## Films with (100) faces: density of states near the Fermi level and surface energy

The table below lists the density of states near the Fermi level and surface energy of 8 films with (100) faces, all calculated with PBE in Quantum ESPRESSO.

| crystal | crystal structure | film | DOS within 0.2 eV of the Fermi level (states/eV per atom) | surface energy (J/m²) |
|---|---|---|---|---|
| Ti2N(100) | rutile | 5.0 Å | 1.5 | 2.6 |
| Co2NiSi6(100) | I4/mmm | 5.7 Å | 0.5 | 1.6 |
| Ir2SiGe(100) | P2_1 | 9.7 Å | 0.4 | 1.0 |
| TiNi(100) | Cmcm | 5.6 Å | 1.2 | 2.1 |
| ZrAl3(100) | I4/mmm | 5.9 Å | 0.7 | 1.7 |
| Ti4NbN5(100) | I4/m | 6.8 Å | 0.5 | 1.8 |
| TaW(100) | P2/m | 3.8 Å | 1.1 | 3.1 |
| CoPtW2P2(100) | Pmn2_1 | 4.0 Å | 1.0 | 1.8 |

In general, the density of states near the Fermi level is higher where the surface energy is higher, with some exceptions. Not every pair follows this rule. With 1.8 J/m² against 1.7 J/m², Ti4NbN5(100) has a higher surface energy than ZrAl3(100), but its density of states near the Fermi level is lower: 0.5 states/eV per atom compared with 0.7 states/eV per atom. The values of surface energy span the interval between Ir2SiGe(100), at 1.0 J/m², and TaW(100), at 3.1 J/m².